Crystals of space group P-1: effective electron mass, formation energy, lattice parameter b and mean nearest-neighbour distance

Listed are 7 crystals of space group P-1 and their effective electron mass, formation energy, lattice parameter b and mean nearest-neighbour distance. The calculations used r2SCAN+D3(BJ)-ATM and were carried out in the unnamed plane-wave code.

| crystal | electron mass (mₑ) | formation energy (eV/atom) | b (Å) | mean nearest-neighbour distance (Å) |
|---|---|---|---|---|
| H16C11O2 | 1.002 | -0.198 | 6.23 | 1.151 |
| H16C11S2 | 2.544 | -0.120 | 6.32 | 1.178 |
| Te2H16C11 | 2.499 | -0.041 | 6.98 | 1.202 |
| TeH5C9ClO | 3.079 | -0.103 | 9.03 | 1.287 |
| TeH2C6S2I2 | 0.661 | 0.232 | 8.17 | 1.517 |
| SbI3F8 | 3.852 | -1.788 | 6.36 | 1.986 |
| ZnSn3O4 | 0.450 | -1.341 | 6.05 | 2.087 |

Where the formation energy is higher, the lattice parameter b is mostly larger too. Not every crystal fits. H16C11O2 has the higher formation energy (-0.198 eV/atom, against -1.788 eV/atom for SbI3F8) but the smaller lattice parameter b (6.23 Å, against 6.36 Å). Taken as a group, the 3 crystals that contain tellurium have a mean lattice parameter b of 8.06 Å. The remaining crystals have a mean of 6.24 Å.